The table below lists the minimum direct gap and electron affinity of 11 sheets that contain bromine. All values were calculated with PBEsol+D3(BJ) in GPAW 26.7.0. The crystal structures used here had previously been relaxed with PBE+D3(BJ).

```
crystal	form	minimum direct gap (eV)	electron affinity (eV)
Bi2BrClO2	2 layers	2.28	4.9
Mg2BrCl3	single layer	5.78	2.4
SbBr3	single layer	2.60	4.3
CaHBr	single layer	4.13	2.9
MgGeBr6	single layer	1.50	5.4
AlBr3	3 layers	3.80	2.8
Cd3HgBr3Cl5	single layer	2.71	4.7
LiBiBr2Cl2	5 layers	2.79	4.3
GaCuBr4	2 layers	0.26	4.7
MgZnBr4	3 layers	3.41	3.8
LiBiBr4	single layer	2.65	4.5
```

Among these crystals, the electron affinity is largest for MgGeBr6 and smallest for Mg2BrCl3, with values of 5.4 eV and 2.4 eV respectively. In most cases, a crystal whose electron affinity is larger has a minimum direct gap that is smaller. The trend does not hold for Cd3HgBr3Cl5 and SbBr3. Although the electron affinity of Cd3HgBr3Cl5 is larger (4.7 eV compared with 4.3 eV), its minimum direct gap of 2.71 eV is larger than the 2.60 eV of SbBr3.